Titanium-doped crystals: calculated maximum gap near the Fermi level, distance to the site's neighbours and change in volume per atom

Below are maximum gap near the Fermi level, distance to the site's neighbours and change in volume per atom of 8 titanium-doped crystals. They come from PBEsol calculations run in the unnamed plane-wave code.

| crystal | crystal structure | defect | max. gap near the Fermi level (eV) | mean distance to neighbours (Å) | change in volume (%) |
|---|---|---|---|---|---|
| GaAlSb2 | R3m | Ti-doped, cell of 28 atoms | 0.41 | 2.687 | 0.60 |
| ZnSnP2 | I-42d | Ti-doped, cell of 40 atoms | 0.75 | 2.387 | -0.84 |
| BaHfN2 | P4/nmm | Ti-doped, cell of 32 atoms | 1.00 | 2.048 | -1.42 |
| Mg2AlAgTe4 | I-42m | Ti-doped, cell of 40 atoms | 1.14 | 2.668 | 0.36 |
| ZnGaNO | Pca2_1 | Ti-doped, cell of 32 atoms | 1.54 | 1.906 | 1.34 |
| LaCO | C2/m | Ti-doped, cell of 24 atoms | 2.27 | 1.992 | -7.08 |
| Zr3HfO8 | I-42m | Ti-doped, cell of 24 atoms | 3.38 | 1.875 | -0.66 |
| CaAl2O4 | P2_1/m | Ti-doped, cell of 56 atoms | 3.72 | 1.990 | 1.14 |

Crystals with a larger distance to the site's neighbours mostly have a smaller maximum gap near the Fermi level. Ti-doped Mg2AlAgTe4 and Ti-doped ZnSnP2 go against the tendency. The distance to the site's neighbours is larger for Ti-doped Mg2AlAgTe4, at 2.668 Å against 2.387 Å. Its maximum gap near the Fermi level is still larger, at 1.14 eV against 0.75 eV. For the maximum gap near the Fermi level, Ti-doped GaAlSb2 marks the low end of the table and Ti-doped CaAl2O4 the high end. The 4 crystals that contain oxygen have a mean maximum gap near the Fermi level of 2.73 eV. The others average 0.82 eV. A similar distance to the site's neighbours does not mean a similar maximum gap near the Fermi level. Ti-doped ZnGaNO and Ti-doped Zr3HfO8 have 1.906 Å and 1.875 Å, but 1.54 eV and 3.38 eV.